## Crystals that contain sodium: shear modulus, mean nearest-neighbour distance and formation energy

For 7 crystals that contain sodium, the table gives the shear modulus, mean nearest-neighbour distance and formation energy, as calculated with PET-OMAD-S in UPET.

```
crystal      structure  shear modulus (GPa)  mean nearest-neighbour distance (Å)  formation energy (eV/atom)
NaAgTe          P4/nmm                   12                               2.9808                      -0.510
Na2Ag3Cl5         C2/m                   12                               2.7274                      -0.980
NaLi2Y3S6         C2/m                   29                               2.7023                      -1.907
NaLiZn3Te4       F-43m                   11                               2.6733                      -0.502
Na6AsPSe4S4         P1                    9                               2.4477                      -0.769
NaPt2S3           R-3m                   17                               2.4408                      -0.645
NaLiH4N2          Fdd2                   15                               1.3367                      -0.475
```

Range of the shear modulus: from 9 GPa for Na6AsPSe4S4 to 29 GPa for NaLi2Y3S6. There is no clear relation between the formation energy and the shear modulus of these crystals. Mean shear modulus: 18 GPa for the 3 crystals that contain sulfur, 12 GPa for the rest.